For 8 crystals that contain boron the degree of spin polarisation near the Fermi level, net spin moment per atom and density of states near the Fermi level were computed with WC, using FLEUR, and the results are listed below. For the structures themselves, a relaxation with PBE was done first, and these calculations start from it. The average atomic mass is just a consequence of the composition, so it is not an output of the calculations.

\begin{tabular}{lrrrrr}
\hline
crystal & structure & degree of spin polarisation (\%) & mean atomic mass (u) & net moment per atom (μB) & DOS within 0.2 eV of the Fermi level (states/eV per atom) \\
\hline
Zr2FeB2 & P4/mbm & 1 & 52 & 0.06 & 0.38 \\
FeMoB2 & I4\_1md & 26 & 43 & 0.43 & 0.47 \\
MnMoB2 & I4\_1md & 1 & 43 & 0.44 & 0.47 \\
Mn2AlB2 & Cmmm & 25 & 32 & 0.14 & 0.54 \\
FeNiB2 & I-4m2 & 42 & 34 & 0.25 & 0.61 \\
FeNiB & Fmmm & 13 & 42 & 0.62 & 0.81 \\
MnCoNi2B2 & Fmm2 & 1 & 42 & 0.47 & 0.86 \\
FeCoNi2B2 & Fmm2 & 38 & 42 & 0.51 & 0.93 \\
\hline
\end{tabular}

On the whole, the net spin moment per atom rises along with the density of states near the Fermi level: where the density of states near the Fermi level is higher, the net spin moment per atom is usually larger too. FeNiB2 goes against this. Its density of states near the Fermi level is higher than that of MnMoB2 (0.61 states/eV per atom against 0.47 states/eV per atom), yet its net spin moment per atom is smaller (0.25 μB against 0.44 μB). Splitting the table helps here: the 4 crystals that contain nickel average 0.46 μB in net spin moment per atom, the others 0.27 μB. FeNiB has the largest net spin moment per atom, at 0.62 μB, while Zr2FeB2 has the smallest, at 0.06 μB.